## Calculated band gap and ionisation energy of films that contain niobium

The following values of band gap and ionisation energy were obtained from r2SCAN calculations in VASP 6.6.1 for 11 films that contain niobium.

| crystal | crystal structure | film | band gap (eV) | ionisation energy (eV) |
|---|---|---|---|---|
| TaNbO5(010) | P2_1/m | 3.8 Å | 3.187 | 7.1 |
| ScNbO4(001) | P2/c | 7.6 Å | 3.186 | 6.8 |
| Nb2O5(010) | Pmmn | 6.4 Å | 2.338 | 6.1 |
| NbSiC2(11-20) | R3m | 6.4 Å | 0.147 | 4.2 |
| LiNbO3(001) | C2/c | 14.7 Å | 3.174 | 6.5 |
| NbN(110) | I4_1md | 13.4 Å | 0.467 | 2.9 |
| Nb2Cu3O8(001) | P-1 | 17.3 Å | 0.733 | 7.6 |
| NbVO4(110) | I4_1md | 9.4 Å | 0.420 | 5.7 |
| NbCrO4(100) | I-4m2 | 3.9 Å | 1.693 | 5.9 |
| NbVO5(010) | Cm | 5.5 Å | 2.149 | 6.9 |
| Sc2TaNbO8(001) | Immm | 6.8 Å | 3.471 | 7.3 |

The highest ionisation energy in the table belongs to Nb2Cu3O8(001), at 7.6 eV, and the lowest to NbN(110), at 2.9 eV. The table shows a tendency for the ionisation energy to be higher in crystals whose band gap is larger. The tendency does not hold for every pair. For ScNbO4(001), the band gap is larger than for Nb2Cu3O8(001) (3.186 eV and 0.733 eV), but the ionisation energy is lower (6.8 eV and 7.6 eV).